**Calculated maximum atomic spin moment and maximum gap near the Fermi level: point defects in crystals that contain silicon**

The maximum atomic spin moment and maximum gap near the Fermi level in the following table are calculated values. They were obtained with PBE in SIESTA 5.4.2 for 11 point defects in crystals that contain silicon. Note the two steps: the structures were relaxed with PBEsol, and the properties were calculated afterwards with a different method.

```
crystal    crystal structure                                             defect  max. spin moment of an atom (μB)  max. gap near the Fermi level (eV)
Si2GeO6                   C2                                              25% B                             0.268                                 4.3
Hf2SiSnO8               Imm2         Hf vacancy (site 2 of 2), cell of 23 atoms                             0.587                                 2.0
Si3Ge3N8                R-3m                          B-doped, cell of 28 atoms                             0.273                                 2.1
LaLuSi2O7                 C2                                           16.7% Al                             0.174                                 4.7
ZnSiN2                   R3m         N vacancy (next to 1 Si), cell of 27 atoms                             0.214                                 1.2
Si3GeO8                  P-4         Si vacancy (site 1 of 2), cell of 23 atoms                             0.885                                 2.8
TiSiC2                  P3m1                         Nb-doped, cell of 48 atoms                             0.093                                 0.9
Ge2SiN4               P2_1/m         Ge vacancy (site 1 of 2), cell of 27 atoms                             0.962                                 2.1
Si2GeN4                I-42d                         Al-doped, cell of 28 atoms                             0.120                                 3.2
Si2CO6                    C2                          N-doped, cell of 54 atoms                             0.279                                 2.2
YTaSi2O8               I-4m2  Ta-on-Si antisite (site 2 of 2), cell of 36 atoms                             0.225                                 3.2
```

In this table, the maximum gap near the Fermi level and the maximum atomic spin moment show no clear relation.